Calculated values of density of states near the Fermi level, work function and mean nearest-neighbour distance for a set of films with (10-10) faces

We ran LDA calculations in the unnamed code for 14 films with (10-10) faces, and the table shows the resulting density of states near the Fermi level, work function and mean nearest-neighbour distance.

```
crystal	crystal structure	film	DOS within 0.2 eV of the Fermi level (states/eV per atom)	work function (eV)	mean nearest-neighbour distance (Å)
Ti(10-10)	–	13 Å, Ti at the surface	1.28	3.863	2.63
GeSn(10-10)	NiAs type	10.1 Å	0.43	4.253	2.77
TiS(10-10)	NiAs type	11.0 Å	0.82	4.255	2.38
TaN(10-10)	–	7 Å, Ta at the surface	0.38	4.553	2.06
YTaC2(10-10)	R-3m	4.7 Å	0.85	4.172	2.11
BaMg2(10-10)	P6_3/mmc	16.8 Å	0.89	2.618	3.27
Ta3Ru2N5(10-10)	–	7 Å, Ru at the surface	0.42	4.942	2.02
NbSiC2(10-10)	P6_3mc	8.2 Å	0.30	4.095	1.89
Pd2Si(10-10)	P-62m	11.1 Å	0.25	5.079	2.39
TaGeC2(10-10)	P6_3mc	8.4 Å	0.32	4.580	1.96
Ta3V2N5(10-10)	–	7 Å, V at the surface	0.59	4.233	2.01
Ti4Nb(10-10)	–	13 Å, Nb at the surface	1.41	4.318	2.66
CoRe3(10-10)	P6_3/mmc	9.2 Å	0.89	4.998	2.57
CoRe2W(10-10)	–	9 Å, W at the surface	1.11	4.794	2.58
```

Among the crystals in the table, BaMg2(10-10) has the largest mean nearest-neighbour distance at 3.27 Å, and NbSiC2(10-10) has the smallest at 1.89 Å. There is a general trend in the table for the mean nearest-neighbour distance to be larger where the density of states near the Fermi level is higher. An example that goes the other way: the density of states near the Fermi level of Ta3V2N5(10-10) (0.59 states/eV per atom) is higher than that of Pd2Si(10-10) (0.25 states/eV per atom), and still Ta3V2N5(10-10) has a smaller mean nearest-neighbour distance, 2.01 Å compared with 2.39 Å.